Here we list 9 crystals of space group P-6m2 together with their Poisson's ratio and elastic constant C12. The values are results of PET-MAD-S 1.6+D3(BJ) calculations that we run in UPET 0.3.1. The formula gives the mean atomic mass, so no calculation enters it.

```
crystal   Poisson's ratio  C12 (GPa)  mean atomic mass (u)
InTe                 0.27      19.23                   121
GaTlTeSe             0.28      22.18                   120
MoTeSe               0.19      16.36                   101
Ga2TeSe              0.24      22.76                    87
Y4As2Se3             0.32      62.99                    82
Y5AlAs6              0.38      73.12                    77
InBAsN               0.29     166.09                    54
GaBAsN               0.27     148.47                    42
Al2SeS               0.26      32.78                    41
```

In most cases, a higher mean atomic mass goes together with a lower elastic constant C12. Compare Y5AlAs6 with Al2SeS: Y5AlAs6 has the higher mean atomic mass, 77 u against 41 u, while its elastic constant C12 of 73.12 GPa is higher than the 32.78 GPa of Al2SeS.

For the 4 crystals that contain arsenic, the mean elastic constant C12 is 112.67 GPa. For all others it is 22.66 GPa. The elastic constant C12 ranges from 16.36 GPa for MoTeSe to 166.09 GPa for InBAsN.